### Mean nearest-neighbour distance and formation energy of crystals that contain nitrogen

The table lists mean nearest-neighbour distance and formation energy for 13 crystals that contain nitrogen, calculated with LDA in SIESTA 5.4.2.

```
crystal             mean nearest-neighbour distance (Å)  formation energy (eV/atom)
LiZnN (P-43m)                                     2.106                       -0.60
BaSr3Br2N2 (Pm)                                   2.740                       -1.83
Al5GaN6 (P3m1)                                    1.885                       -1.76
Sc2Ga2InN5 (Imm2)                                 2.143                       -1.24
InB3N4 (P-6m2)                                    1.695                        0.42
NaN3 (R-3m)                                       1.505                       -0.47
Mg4Si2GeSnN8 (P1)                                 1.849                       -1.26
HfVCN (R3m)                                       2.125                       -1.38
Li5InTeN2 (P4/mmm)                                2.127                       -0.61
YSc2N3 (Immm)                                     2.238                       -2.44
ZrHfTi2N4 (Pmmm)                                  2.172                       -2.35
Hf4CN2 (I4/mmm)                                   2.209                       -1.72
ZrNbN2 (C2/m)                                     2.207                       -2.02
```

There is a tendency for the formation energy to be lower in crystals whose mean nearest-neighbour distance is larger. Compare Sc2Ga2InN5 with Al5GaN6. With 2.143 Å, Sc2Ga2InN5 has a larger mean nearest-neighbour distance than Al5GaN6 (1.885 Å), and still its formation energy of -1.24 eV/atom is higher than that of Al5GaN6, which is -1.76 eV/atom.